## Crystals of space group P-3m1 and their calculated volume per atom, minimum optical phonon frequency and maximum zone-centre phonon frequency without LO shift

We consider 8 crystals of space group P-3m1. Their volume per atom, minimum optical phonon frequency and maximum zone-centre phonon frequency without LO shift, given in the table, are results of PBE calculations carried out in VASP. Unlike the other columns, the mean atomic mass is not calculated but obtained from the formula of each crystal.

| crystal | volume per atom (Å³) | min. optical phonon at Γ (cm⁻¹) | mean atomic mass (u) | max. phonon at Γ, no LO shift (cm⁻¹) |
|---|---|---|---|---|
| NbMoN2 | 10.5 | 188.11 | 54.2 | 578.24 |
| Ti2NbN3 | 10.0 | 156.13 | 38.4 | 575.74 |
| Mg2ZnN2 | 11.6 | 70.35 | 28.4 | 518.45 |
| YbMg2Bi2 | 30.1 | 56.67 | 127.9 | 217.40 |
| KAgBr2 | 30.5 | 46.63 | 76.7 | 137.88 |
| CaCd2Sb2 | 29.5 | 45.20 | 101.7 | 157.49 |
| Sn3SeS2 | 25.9 | -46.35 | 83.2 | 216.79 |
| RbLi3O2 | 21.0 | -56.07 | 23.0 | 872.50 |

The volume per atom and the maximum zone-centre phonon frequency without LO shift tend to move in opposite directions: where the volume per atom is larger, the maximum zone-centre phonon frequency without LO shift is mostly lower. One exception is RbLi3O2. Its volume per atom of 21.0 Å³ exceeds the 10.0 Å³ of Ti2NbN3, while its maximum zone-centre phonon frequency without LO shift, at 872.50 cm⁻¹, is higher than that of Ti2NbN3, at 575.74 cm⁻¹. If we separate the 3 crystals that contain nitrogen from the rest, we find a mean volume per atom of 10.7 Å³ for them and of 27.4 Å³ for the others. Where the table lists a negative phonon frequency, the frequency is in fact imaginary. We conclude that the structure, as given, is not stable.